Values of maximum atomic spin moment and density of states near the Fermi level in crystals of space group R-3m

The table lists the maximum atomic spin moment and density of states near the Fermi level of 7 crystals of space group R-3m. All values come from calculations with PBEsol in FLEUR.

| crystal | max. spin moment of an atom (μB) | DOS within 0.2 eV of the Fermi level (states/eV per atom) |
|---|---|---|
| MnNiTe2 | 3.8 | 0.52 |
| Mn2GaNi4Pb | 3.4 | 0.58 |
| Mn2Ni4HgSi | 3.2 | 0.63 |
| FePt | 2.9 | 0.76 |
| Fe2Ni3 | 2.4 | 1.23 |
| Hf2FePt3 | 2.2 | 0.88 |
| NbCrN2 | 1.9 | 0.51 |

- The maximum atomic spin moment and the density of states near the Fermi level show no clear relation in this table.
- Of all entries, MnNiTe2 has the largest maximum atomic spin moment (3.8 μB) and NbCrN2 the smallest maximum atomic spin moment (1.9 μB).
- Among the crystals that contain manganese, 3 in number, the maximum atomic spin moment averages 3.5 μB. Among the rest it averages 2.4 μB.